Computed elastic constant C44 and density, crystals of four elements

Calculations with PBEsol in VASP gave the elastic constant C44 and density of the 8 crystals of four elements in this table.

| crystal | structure | C44 (GPa) | density (g/cm³) |
|---|---|---|---|
| Ba2YBiO6 | Fm-3m | 59.91 | 7.1 |
| NaLu2CuO4 | I-4m2 | 56.08 | 8.5 |
| MgZnCd2O4 | P-4m2 | 40.98 | 5.6 |
| PtSn3SeS7 | R3m | 27.30 | 5.1 |
| In2AgAsSe2 | I-4m2 | 22.55 | 5.7 |
| InCd2AuSe4 | I-42m | 14.64 | 6.4 |
| BaSrBiCl | P4/mmm | 9.25 | 5.3 |
| Cs2VPbBr6 | Fm-3m | 7.76 | 4.9 |

Crystals with a higher elastic constant C44 mostly have a higher density. The tendency does not hold for MgZnCd2O4 against InCd2AuSe4. With an elastic constant C44 of 40.98 GPa against 14.64 GPa, MgZnCd2O4 still has a density of 5.6 g/cm³, which is lower than the 6.4 g/cm³ of InCd2AuSe4. For the 3 crystals that contain oxygen, the mean density is 7.1 g/cm³. For the rest it is 5.5 g/cm³. Of these, NaLu2CuO4 has the highest density (8.5 g/cm³) and Cs2VPbBr6 the lowest density (4.9 g/cm³).